Band gap, electron affinity and ionisation energy of films that contain zinc

The table that follows gathers 14 films that contain zinc together with their band gap, electron affinity and ionisation energy. The values are not measured but calculated, with PBE+D3(BJ) as implemented in CP2K. Before these calculations, I relaxed the structures with a different method, PBEsol.

\begin{tabular}{lrrrrr}
\hline
crystal & crystal structure & film & band gap (eV) & electron affinity (eV) & ionisation energy (eV) \\
\hline
ZnSiCS(11-20) & R3m & 6.6 Å & 1.117 & 3.75 & 4.87 \\
ZnGaTlO4(11-20) & R3m & 6.8 Å & 0.643 & 5.41 & 6.05 \\
Mg3ZnO4(110) & P4/mmm & 6.3 Å & 2.320 & 2.48 & 4.80 \\
MgZn3O4(010) & Cm & 4.9 Å & 1.913 & 3.95 & 5.86 \\
ZnTe(10-10) & wurtzite & 14.8 Å & 1.614 & 3.45 & 5.07 \\
MgZn5O6(100) & C2 & 14.5 Å & 1.328 & 4.78 & 6.11 \\
Zn3TeSeS(11-20) & P3m1 & 4.0 Å & 2.768 & 2.85 & 5.62 \\
Mg5Zn3Hg2O10(11-20) & – & 8 Å, Hg at the surface & 1.694 & 3.22 & 4.91 \\
Zn2SeS(010) & Pmc2\_1 & 13.4 Å & 1.767 & 3.87 & 5.64 \\
ZnO(10-10) & wurtzite & 8.4 Å & 1.061 & 4.79 & 5.85 \\
MgZnO2(11-20) & P3m1 & 4.9 Å & 2.217 & 3.41 & 5.63 \\
Mg5ZnO6(010) & Cmmm & 6.3 Å & 2.350 & 1.91 & 4.26 \\
ZnSiP2(11-20) & P3m1 & 3.7 Å & 1.577 & 4.24 & 5.81 \\
Mg5Zn3Cu2O10(11-20) & – & 8 Å, Cu at the surface & 1.308 & 3.81 & 5.12 \\
\hline
\end{tabular}

I find that electron affinity and ionisation energy tend to rise together: where the electron affinity is larger, the ionisation energy is usually higher as well. Consider ZnSiCS(11-20) and Zn3TeSeS(11-20). The electron affinity is 3.75 eV for ZnSiCS(11-20) and 2.85 eV for Zn3TeSeS(11-20), so ZnSiCS(11-20) has the larger electron affinity. Its ionisation energy, however, is lower: 4.87 eV, as against 5.62 eV. The ionisation energy ranges from 4.26 eV for Mg5ZnO6(010) to 6.11 eV for MgZn5O6(100).